Using LDA in Quantum ESPRESSO, we obtain the work function and mean nearest-neighbour distance of 18 films with (001) faces. The table below lists the results.

\begin{tabular}{lrrrr}
\hline
crystal & crystal structure & film & work function (eV) & mean nearest-neighbour distance (Å) \\
\hline
Co4Cu(001) & Immm & 12.2 Å & 4.876 & 2.3665 \\
ZrS(001) & P4/nmm & 16.1 Å & 3.623 & 2.5532 \\
In(001) & fcc & 9.2 Å & 4.312 & 3.2515 \\
MgCuO2(001) & I4\_1/amd & 9.1 Å & 4.824 & 1.9942 \\
CoNi2O3(001) & Immm & 8.9 Å & 5.150 & 1.9339 \\
TiSi2(001) & Fddd & 4.2 Å & 4.238 & 2.4553 \\
Ti2N(001) & I4\_1/amd & 6.5 Å & 3.812 & 2.0189 \\
Ti3Se2O4(001) & – & 9 Å, Se at the surface & 5.491 & 1.9500 \\
Pt(001) & fcc & 7.8 Å & 6.017 & 2.7119 \\
ReW2(001) & – & 13 Å, W at the surface & 5.216 & 2.6464 \\
TiAl2(001) & I4\_1/amd & 6.0 Å & 4.474 & 2.6924 \\
Ta2VC3(001) & Immm & 13.7 Å & 4.355 & 2.1116 \\
LaSi(001) & Pnma & 11.9 Å & 3.391 & 2.7372 \\
FeB(001) & Pnma & 5.9 Å & 5.118 & 1.8721 \\
TiB(001) & Pnma & 4.5 Å & 4.083 & 1.9414 \\
Sr2CuO4(001) & I4/mmm & 18.1 Å & 4.107 & 2.0526 \\
Al2CoRu(001) & P2\_1 & 4.7 Å & 4.540 & 2.3717 \\
TiNi(001) & Cmcm & 9.2 Å & 4.144 & 2.4644 \\
\hline
\end{tabular}

Comparing the mean nearest-neighbour distance with the work function, we see no consistent pattern in this table. The mean nearest-neighbour distance hardly separates Pt(001) (2.7119 Å) from TiAl2(001) (2.6924 Å), yet their work function does: 6.017 eV against 4.474 eV. Pt(001) has the largest work function in the table, 6.017 eV, and LaSi(001) has the smallest, 3.391 eV.